Calculated mean nearest-neighbour distance, density and formation energy of crystals of space group P-6m2

For 11 crystals of space group P-6m2, the mean nearest-neighbour distance, density and formation energy were calculated with RPBE in VASP, and the results are collected in the following table. The column of mean atomic masses is derived from the formulae and does not depend on the calculations.

| crystal | mean nearest-neighbour distance (Å) | mean atomic mass (u) | density (g/cm³) | formation energy (eV/atom) |
|---|---|---|---|---|
| AlGaPN | 2.160 | 35.4 | 3.66 | 0.0243 |
| VMoN2 | 2.120 | 43.7 | 7.62 | -0.4744 |
| Al6CuIr | 2.523 | 52.2 | 5.45 | -0.2940 |
| NbMoN2 | 2.198 | 54.2 | 8.44 | -0.3949 |
| TaVC2 | 2.150 | 64.0 | 10.32 | -0.4074 |
| ZrHfN2 | 2.292 | 74.4 | 10.21 | -1.5361 |
| HfNbN2 | 2.254 | 74.9 | 10.84 | -1.1662 |
| TaMoN2 | 2.204 | 76.2 | 11.92 | -0.3746 |
| LuYIr6B3C | 2.370 | 121.8 | 14.87 | -0.4872 |
| LuYIr6B2C2 | 2.377 | 121.9 | 15.00 | -0.2928 |
| LuYIr6BC3 | 2.357 | 122.0 | 15.09 | -0.0965 |

Among the crystals listed, LuYIr6BC3 has the highest density, at 15.09 g/cm³, whereas the lowest density, 3.66 g/cm³, belongs to AlGaPN. In general, a higher density is accompanied by a higher mean atomic mass, although the relation is not strict. The tendency does not hold for VMoN2 and Al6CuIr. Here VMoN2 has the higher density (7.62 g/cm³, against 5.45 g/cm³ for Al6CuIr), but its mean atomic mass, 43.7 u, is lower than the 52.2 u found for Al6CuIr. The atoms of Al6CuIr occupy more volume than those of VMoN2, with 15.903 Å³ per atom compared with 9.534 Å³. This is sufficient to make Al6CuIr the less dense of the two, even though its atoms are heavier. In the series VMoN2 7.62 g/cm³, NbMoN2 8.44 g/cm³, TaMoN2 11.92 g/cm³, in which a single element is replaced by the next one down its group, the density rises at each step.